The table lists lattice parameter c and estimated Vickers hardness for 8 crystals of space group Cmc2_1, calculated with PET-OMat-S in UPET 0.3.1.

<table>
<tr><th>crystal</th><th>c (Å)</th><th>estimated Vickers hardness (GPa)</th></tr>
<tr><td>Al2InAs3</td><td>6.80</td><td>5.04</td></tr>
<tr><td>GaIn2P3</td><td>6.72</td><td>5.58</td></tr>
<tr><td>Al3As2P</td><td>6.54</td><td>6.38</td></tr>
<tr><td>Al2InP3</td><td>6.53</td><td>6.20</td></tr>
<tr><td>Al3P2N</td><td>5.85</td><td>8.86</td></tr>
<tr><td>Al3PN2</td><td>5.37</td><td>13.98</td></tr>
<tr><td>Al2InN3</td><td>5.20</td><td>15.15</td></tr>
<tr><td>B3P2N</td><td>4.92</td><td>28.36</td></tr>
</table>

On the whole, estimated Vickers hardness decreases as lattice parameter c increases. Entries with a larger lattice parameter c mostly show a lower estimated Vickers hardness. The tendency does not hold for Al3As2P compared with Al2InP3. Although the lattice parameter c of Al3As2P is larger (6.54 Å against 6.53 Å), its estimated Vickers hardness, 6.38 GPa, is higher than the 6.20 GPa of Al2InP3. Estimated Vickers hardness ranges from 5.04 GPa for Al2InAs3 to 28.36 GPa for B3P2N. Averaged over the 4 crystals that contain nitrogen, the estimated Vickers hardness is 16.59 GPa. Averaged over the rest, it is 5.80 GPa. Going down the group in the series Al2InN3 15.15 GPa, Al2InP3 6.20 GPa, Al2InAs3 5.04 GPa, the estimated Vickers hardness decreases monotonically.